Calculated band gap, mean nearest-neighbour distance and density of crystals of space group Cm

The table lists the band gap, mean nearest-neighbour distance and density of 12 crystals of space group Cm, as calculated with PBE in CP2K.

```
crystal	band gap (eV)	mean nearest-neighbour distance (Å)	density (g/cm³)
MgH4BrClO2	4.268	1.41	2.2
Ga3In2As2P3	0.366	2.45	4.7
Zn2Cd3Se2S3	0.888	2.46	4.8
Ga5In2As7	0.000	2.52	5.1
GeSnSe2	0.360	2.74	5.5
GaInO3	1.040	1.97	6.0
LuScTa2O8	3.690	1.95	6.8
MoAsP	0.000	2.48	6.9
Ca2Ir2SO5	0.000	2.14	7.5
Hf2TiPb3O9	2.699	2.09	9.3
Ta3NbAsP3	0.000	2.54	10.2
ZrHfN2	0.000	2.25	10.4
```

GaInO3 and LuScTa2O8 are nearly alike in mean nearest-neighbour distance (1.97 Å and 1.95 Å) yet differ clearly in band gap (1.040 eV and 3.690 eV). A larger mean nearest-neighbour distance is in general accompanied by a smaller band gap. One departure is seen for Zn2Cd3Se2S3, whose mean nearest-neighbour distance of 2.46 Å is larger than the 2.14 Å of Ca2Ir2SO5, while its band gap of 0.888 eV is larger than the 0.000 eV of Ca2Ir2SO5. GeSnSe2 and MoAsP constitute a further case that runs counter to the tendency. The mean nearest-neighbour distance is larger for GeSnSe2, at 2.74 Å versus 2.48 Å, whereas the band gap is larger for GeSnSe2 (0.360 eV) than for MoAsP (0.000 eV). Crystals that contain oxygen, 5 in number, average 2.339 eV in band gap, while the remaining crystals average 0.231 eV.

The volumes given by PBE tend to exceed measured values slightly. As a result, densities come out slightly too low.